**Calculated layer spacing and net spin moment per atom of sheets that contain cobalt**

The table below gives calculated values of the layer spacing and net spin moment per atom for 14 sheets that contain cobalt. All calculations used rev-vdW-DF2 as implemented in VASP 6.6.1.

| crystal | form | layer spacing (Å) | net moment per atom (μB) |
|---|---|---|---|
| CoBi2Se4 | 2 layers | 12.61 | 0.143 |
| Cr3CoS4Br4 | 2 layers | 7.99 | 0.750 |
| CrCoS2Br2 | 2 layers | 7.97 | 0.501 |
| CoI2O8 | 2 layers | 6.97 | 0.053 |
| CoI2 | parallel, I over a deeper I | 6.29 | 0.333 |
| FeCoP2S6 | 2 layers | 6.28 | 0.500 |
| CoCl2 | parallel, Cl over Cl | 6.24 | 1.000 |
| CoBr2 | parallel, Br over Co | 6.11 | 1.000 |
| CoNiBr4 | 2 layers | 6.09 | 0.812 |
| CoSnCl6 | 2 layers | 5.84 | 0.375 |
| CdCoCl4 | 2 layers | 5.76 | 0.500 |
| CoC2S2N2 | 2 layers | 5.69 | 0.143 |
| CoH2O2 | 2 layers | 4.64 | 0.600 |
| CoO2 | 2 layers | 4.23 | 0.280 |

At 12.61 Å, the layer spacing of CoBi2Se4 is the largest in the table. That of CoO2, 4.23 Å, is the smallest. Within this set, the net spin moment per atom shows no evident dependence on the layer spacing. CoI2 and CoCl2 have nearly the same layer spacing (6.29 Å and 6.24 Å) but clearly different net spin moments per atom (0.333 μB and 1.000 μB).